## Minimum direct gaps of crystals of three elements: calculated values

Using VASP and TPSS, we determined the minimum direct gaps of 8 crystals of three elements. The table summarizes these results. Structural relaxation had been performed beforehand with PBE+D3(BJ). The mean atomic mass was not a result of the calculations but followed from the chemical formula.

| crystal | structure | mean atomic mass (u) | minimum direct gap (eV) |
|---|---|---|---|
| SiSeS | P3m1 | 46.37 | 1.552 |
| SnSeS | P3m1 | 76.58 | 1.322 |
| Mo2Se3S | P3m1 | 76.81 | 1.227 |
| HgIF | P-4m2 | 115.50 | 0.787 |
| WMoS4 | C2/m | 68.01 | 1.573 |
| NaHS | P2_1/m | 18.69 | 3.635 |
| HgIBr | P-4m2 | 135.80 | 1.035 |
| SbSI | P2_1/m | 93.57 | 1.595 |

The extremes of the minimum direct gap were 3.635 eV for NaHS and 0.787 eV for HgIF. In general, a higher mean atomic mass went together with a smaller minimum direct gap, although not in every case. Against this tendency, the mean atomic mass of SbSI (93.57 u) exceeded that of SiSeS (46.37 u), while the minimum direct gap of SbSI, at 1.595 eV, was larger than that of SiSeS, at 1.552 eV.